**Calculated outward shift of the neighbours, gap between filled and empty levels, maximum shift of a host atom and defect formation energy across point defects in crystals that contain phosphorus**

Here we have 7 point defects in crystals that contain phosphorus. Their outward shift of the neighbours, gap between filled and empty levels, maximum shift of a host atom and defect formation energy were computed with PBEsol, using Quantum ESPRESSO 7.5.

| crystal | crystal structure | defect | mean outward shift of neighbours (Å) | gap between filled and empty levels (eV) | max. shift of a host atom (Å) | defect formation energy (eV) |
|---|---|---|---|---|---|---|
| GaBP2 | P3m1 | B-on-Ga antisite, cell of 36 atoms | -0.25 | 0.45 | 0.267 | -0.382 |
| AlGa2P3 | P3m1 | P-on-Ga antisite (site 1 of 2), cell of 24 atoms | -0.03 | 0.00 | 0.141 | 2.401 |
| AlIn3As2P2 | Pm | Al-on-In antisite (site 3 of 3), cell of 32 atoms | -0.14 | 0.53 | 0.141 | -0.545 |
| Al6AsP5 | P-4m2 | As-on-P antisite (site 3 of 3), cell of 48 atoms | 0.06 | 1.30 | 0.060 | 0.322 |
| Au2P3 | C2/m | P vacancy (3-fold site), cell of 29 atoms | -0.21 | 0.00 | 0.217 | 1.784 |
| AlGaAsP | Pmm2 | As-on-P antisite, cell of 32 atoms | 0.07 | 1.13 | 0.069 | 0.227 |
| B2PN | R3m | N vacancy, cell of 51 atoms | -0.38 | 0.00 | 1.713 | 2.050 |

If you compare crystals two at a time, the one with the larger gap between filled and empty levels mostly has the smaller maximum shift of a host atom. The tendency does not hold for the B-on-Ga antisite in GaBP2 and the P-on-Ga antisite in AlGa2P3. The gap between filled and empty levels is 0.45 eV for the B-on-Ga antisite in GaBP2 and 0.00 eV for the P-on-Ga antisite in AlGa2P3, while the maximum shift of a host atom is 0.267 Å and 0.141 Å respectively, so the maximum shift of a host atom of the B-on-Ga antisite in GaBP2 is larger. The 3 crystals that contain arsenic have a mean gap between filled and empty levels of 0.99 eV, and the others one of 0.11 eV.